# Computed longitudinal speed of sound and transverse speed of sound for crystals that contain copper

Below are the longitudinal speed of sound and transverse speed of sound of 14 crystals that contain copper. All values were calculated with PET-OMat-S in UPET 0.3.1.

| crystal | structure | longitudinal speed of sound (km/s) | transverse speed of sound (km/s) |
|---|---|---|---|
| Al5Cu2Ru3 | P2/m | 6.352 | 3.6 |
| Co7Cu | Cmm2 | 5.637 | 3.0 |
| CaTiCuH6 | F-43m | 5.863 | 3.0 |
| CoCu3 | C2/m | 5.122 | 2.6 |
| TaCoCu | Cmcm | 4.726 | 2.4 |
| Zr2FeCu3 | R-3m | 4.739 | 2.3 |
| CuAg2Rh | P4/mmm | 4.210 | 2.0 |
| InCuAgPt | Pmmm | 3.750 | 1.7 |
| NiCuTe2 | P-3m1 | 3.756 | 1.7 |
| GaCu2AgSe4 | I-42m | 3.698 | 1.5 |
| GaCu6Bi | Pmm2 | 3.607 | 1.5 |
| Cu3Ag3Sn2 | Pm | 3.505 | 1.5 |
| Cu3Pb | R-3m | 3.313 | 1.3 |
| Cu3Pd3Sn2 | R3m | 3.896 | 1.3 |

A higher transverse speed of sound tended to go with a higher longitudinal speed of sound. One exception was GaCu2AgSe4: its transverse speed of sound was higher than that of Cu3Pd3Sn2 (1.5 km/s against 1.3 km/s), yet its longitudinal speed of sound was lower (3.698 km/s against 3.896 km/s). At the top of the range in longitudinal speed of sound stood Al5Cu2Ru3 with 6.352 km/s, and at the bottom Cu3Pb with 3.313 km/s.